For 10 crystals of space group Pm, the table gives the band gaps. The values come from calculations with r2SCAN+D3(BJ)-ATM, carried out in the unnamed code. Before these calculations, the structures were relaxed with r2SCAN. The column of mean atomic masses is taken from the formulas rather than computed.

| crystal | mean atomic mass (u) | band gap (eV) |
|---|---|---|
| Zr3HfSi8 | 56.40 | 0.000 |
| HfTi2VO8 | 37.76 | 0.787 |
| TaNbV2O10 | 38.27 | 2.046 |
| Ge5SnN8 | 42.42 | 2.056 |
| SiGe4SnN8 | 39.24 | 2.411 |
| Si2Ge3SnN8 | 36.06 | 2.736 |
| Si3Ge2SnN8 | 32.88 | 3.081 |
| ZrTi3O8 | 30.23 | 3.375 |
| Si5SnN8 | 26.51 | 3.539 |
| Ca4Cl5F3 | 32.88 | 5.455 |

The mean atomic mass mostly falls as the band gap rises. Ge5SnN8 and HfTi2VO8 form an exception. The band gap of Ge5SnN8 (2.056 eV) is larger than that of HfTi2VO8 (0.787 eV). Even so, the mean atomic mass of Ge5SnN8 (42.42 u) is higher than that of HfTi2VO8 (37.76 u). At 5.455 eV, the band gap of Ca4Cl5F3 is the largest in the table. At the other end stands Zr3HfSi8, with 0.000 eV.